# Computed minimum direct gap and electron affinity, films with (11-20) faces

For 15 films with (11-20) faces, the table gives the minimum direct gap and electron affinity as calculated with HSE06@PBE in GPAW. We relax the crystal structures with r2SCAN before these calculations.

```
crystal          crystal structure             film  minimum direct gap (eV)  electron affinity (eV)
NaBiF4(11-20)                 R-3m            4.0 Å                     6.09                   1.941
AgHF2(11-20)                  R-3m            5.5 Å                     4.07                   3.455
KLuS2(11-20)                  R-3m            8.0 Å                     3.66                   1.777
MgCdS2(11-20)                 P3m1           10.2 Å                     3.32                   3.568
Si3Ge(11-20)                   R3m  3.9 Å, H-capped                     2.85                   2.591
KInS2(11-20)                  R-3m            5.8 Å                     2.71                   2.607
PbS(11-20)                  P6_3mc            4.1 Å                     2.67                   2.884
ZnCdSe2(11-20)                 R3m            6.2 Å                     2.50                   3.771
SiGe(11-20)               wurtzite  9.9 Å, H-capped                     2.46                   2.984
Al2GaAs3(11-20)               P3m1            8.0 Å                     2.14                   3.845
Ga2AsP(11-20)                  R3m           11.8 Å                     2.13                   3.819
AlSb(11-20)               wurtzite            8.7 Å                     1.94                   3.504
GaAlAs2(11-20)                 R3m           10.1 Å                     1.78                   4.074
LiBC(11-20)               P6_3/mmc            5.5 Å                     1.42                   2.986
MgPbSeS(11-20)               P-6m2            5.9 Å                     1.20                   4.121
```

Crystals with a larger minimum direct gap mostly have a smaller electron affinity. One departure is seen for AgHF2(11-20), whose minimum direct gap of 4.07 eV is larger than the 2.71 eV of KInS2(11-20), while its electron affinity of 3.455 eV is larger than the 2.607 eV of KInS2(11-20). The minimum direct gap ranges from 1.20 eV for MgPbSeS(11-20) to 6.09 eV for NaBiF4(11-20).